### Table of minimum optical phonon frequency and shear modulus for crystals of space group C2/m that contain nitrogen

Here I collect 13 crystals of space group C2/m that contain nitrogen and give their minimum optical phonon frequency and shear modulus, each calculated with MACE-MPA-0 using MACE 0.3.16.

```json
[
  {"crystal": "Ti4CN3", "min. optical phonon at Γ (cm⁻¹)": 176, "shear modulus (GPa)": 193},
  {"crystal": "TaNb5N6", "min. optical phonon at Γ (cm⁻¹)": 101, "shear modulus (GPa)": 160},
  {"crystal": "Ta5Cr2WN8", "min. optical phonon at Γ (cm⁻¹)": 64, "shear modulus (GPa)": 158},
  {"crystal": "Y2Sc3N5", "min. optical phonon at Γ (cm⁻¹)": 150, "shear modulus (GPa)": 145},
  {"crystal": "HfMo3N4", "min. optical phonon at Γ (cm⁻¹)": 104, "shear modulus (GPa)": 142},
  {"crystal": "ZrHf2TiN4", "min. optical phonon at Γ (cm⁻¹)": 96, "shear modulus (GPa)": 134},
  {"crystal": "Zr2Hf3TiN6", "min. optical phonon at Γ (cm⁻¹)": 98, "shear modulus (GPa)": 133},
  {"crystal": "Zr5HfN6", "min. optical phonon at Γ (cm⁻¹)": 95, "shear modulus (GPa)": 128},
  {"crystal": "Zr5WN6", "min. optical phonon at Γ (cm⁻¹)": -67, "shear modulus (GPa)": 109},
  {"crystal": "Hf3CrN4", "min. optical phonon at Γ (cm⁻¹)": 95, "shear modulus (GPa)": 98},
  {"crystal": "ZrTa5N6", "min. optical phonon at Γ (cm⁻¹)": -81, "shear modulus (GPa)": 80},
  {"crystal": "ZrTa2N3", "min. optical phonon at Γ (cm⁻¹)": -76, "shear modulus (GPa)": 65},
  {"crystal": "Ta4VCr2N7", "min. optical phonon at Γ (cm⁻¹)": -94, "shear modulus (GPa)": 60}
]
```

- Of all the crystals here, Ti4CN3 has the highest shear modulus (193 GPa), while Ta4VCr2N7 has the lowest (60 GPa).
- As a tendency, the minimum optical phonon frequency and the shear modulus rise together in this table.
- Compare Zr2Hf3TiN6 with Ta5Cr2WN8. Although Zr2Hf3TiN6 has the higher minimum optical phonon frequency, 98 cm⁻¹ against 64 cm⁻¹, its shear modulus of 133 GPa is lower than that of Ta5Cr2WN8, 158 GPa.

Where you see a negative phonon frequency in the table, read it as an imaginary frequency. It shows that the structure is not stable in this form.